The densities reported here for 9 crystals of space group Pm-3m are calculated values. They were obtained with VASP 6.6.1, using PBEsol. The column for the mean atomic mass contains no calculated results, since this quantity is determined by the formula.

| crystal | density (g/cm³) | mean atomic mass (u) |
|---|---|---|
| Pt | 18.7 | 195 |
| KSi6 | 1.7 | 30 |
| Li | 0.6 | 7 |
| In3HSe | 6.5 | 85 |
| Mg3SiC | 2.3 | 23 |
| K | 0.8 | 39 |
| Al | 2.3 | 27 |
| Sb | 7.0 | 122 |
| Ca | 1.6 | 40 |

The density is highest for Pt (18.7 g/cm³) and lowest for Li (0.6 g/cm³). The densities and mean atomic masses in the table are broadly correlated: crystals with a higher density mostly show a higher mean atomic mass. Counter to this tendency, the mean atomic mass of Mg3SiC (23 u) is lower than that of K (39 u), even though the density of Mg3SiC is higher (2.3 g/cm³ vs 0.8 g/cm³). The lower density of K compared with Mg3SiC, despite its heavier atoms, is explained by its larger volume per atom, 76.45 Å³ against 16.23 Å³.